For 6 crystals of space group I4/mmm, the volume per atom, formation energy and density of states near the Fermi level were calculated with PBE. The calculations were run in SIESTA, and the results are collected in the table.

| crystal | volume per atom (Å³) | formation energy (eV/atom) | DOS within 0.2 eV of the Fermi level (states/eV per atom) |
|---|---|---|---|
| Cd4Sb2O | 23.64 | -0.18 | 0.28 |
| Al3W2 | 15.69 | 0.07 | 0.50 |
| CaMnSb2 | 25.61 | -0.42 | 0.64 |
| ZrAl3 | 17.48 | -0.49 | 0.27 |
| V4Au5 | 16.13 | 0.03 | 0.80 |
| CaNi2Si2 | 15.48 | -0.66 | 0.60 |

No clear relation between density of states near the Fermi level and formation energy is seen in this table.